The 11 crystals that contain oxygen in the table below are compared by their band gaps, which were computed with GPAW 26.7.0 at the MS2 level. The crystal structures used here had already been relaxed with r2SCAN before these calculations were carried out. The mean atomic mass is included for comparison, and it is obtained from the chemical formula rather than from the calculations.

<table>
<tr><th>crystal</th><th>structure</th><th>band gap (eV)</th><th>mean atomic mass (u)</th></tr>
<tr><td>CaHgO2</td><td>R-3m</td><td>2.644</td><td>68.2</td></tr>
<tr><td>BaTiO3</td><td>Amm2</td><td>2.620</td><td>46.6</td></tr>
<tr><td>Bi2O3</td><td>P2_1/c</td><td>2.341</td><td>93.2</td></tr>
<tr><td>ZrTiPb2O6</td><td>P4/mmm</td><td>2.261</td><td>64.9</td></tr>
<tr><td>TaNb2VO10</td><td>Pm</td><td>1.776</td><td>41.3</td></tr>
<tr><td>SiGeAs2O</td><td>P2_1</td><td>1.176</td><td>53.3</td></tr>
<tr><td>Bi2O3</td><td>P-4b2</td><td>0.514</td><td>93.2</td></tr>
<tr><td>W3MoO12</td><td>Amm2</td><td>0.503</td><td>52.5</td></tr>
<tr><td>ZnCuSn2O6</td><td>R3</td><td>0.000</td><td>46.2</td></tr>
<tr><td>IrRuO4</td><td>Cmmm</td><td>0.000</td><td>59.5</td></tr>
<tr><td>BaCu2O2</td><td>I4/mmm</td><td>0.000</td><td>59.3</td></tr>
</table>

With a mean atomic mass of 46.6 u, BaTiO3 is very close to ZnCuSn2O6 at 46.2 u, yet the band gap of BaTiO3 is 2.620 eV compared with 0.000 eV for ZnCuSn2O6. There is no clear link between the mean atomic mass and the band gap in the data collected here.